Density of states near the Fermi level, density and volume per atom across crystals that contain tellurium

The table below collects the density of states near the Fermi level, density and volume per atom for 12 crystals that contain tellurium, computed with WC in SIESTA. Unlike the other columns, the mean atomic mass follows from the formula alone.

\begin{tabular}{lrrrrr}
\hline
crystal & structure & DOS within 0.2 eV of the Fermi level (states/eV per atom) & mean atomic mass (u) & density (g/cm³) & volume per atom (Å³) \\
\hline
VTeF2 & P4/mmm & 0.9 & 54.1 & 4.661 & 19.3 \\
LaTe & rock salt & 0.7 & 133.3 & 6.691 & 33.1 \\
InCuTe2 & R-3m & 0.6 & 108.4 & 7.383 & 24.4 \\
TaTeF2 & P4/mmm & 0.5 & 86.6 & 6.611 & 21.8 \\
InTe & rock salt & 0.5 & 121.2 & 6.773 & 29.7 \\
HgTe2I & Pmma & 0.5 & 145.7 & 7.514 & 32.2 \\
ZnHg2TeSe2 & Immm & 0.4 & 125.4 & 9.087 & 22.9 \\
Al2TeS & P4/mmm & 0.3 & 53.4 & 4.135 & 21.4 \\
Mn2Zn2Te3Se & P3m1 & 0.3 & 87.8 & 6.555 & 22.2 \\
AlAuTeSe & P4/nmm & 0.3 & 107.6 & 7.822 & 22.8 \\
AgInTe2 & R3m & 0.2 & 119.5 & 5.826 & 34.0 \\
Ge4TeSe2S & Pmm2 & 0.0 & 76.0 & 5.421 & 23.3 \\
\hline
\end{tabular}

Nothing in the table has a volume per atom above that of AgInTe2, 34.0 Å³, or below that of VTeF2, 19.3 Å³. There's a trend here: go to a larger volume per atom and the mean atomic mass tends to be higher too. Not every pair fits. With 24.4 Å³, InCuTe2 has a larger volume per atom than ZnHg2TeSe2 (22.9 Å³), and still its mean atomic mass of 108.4 u is lower than that of ZnHg2TeSe2, 125.4 u. Now ZnHg2TeSe2 and Ge4TeSe2S are almost equal in volume per atom, 22.9 Å³ and 23.3 Å³, yet their mean atomic mass differs clearly, 125.4 u against 76.0 u.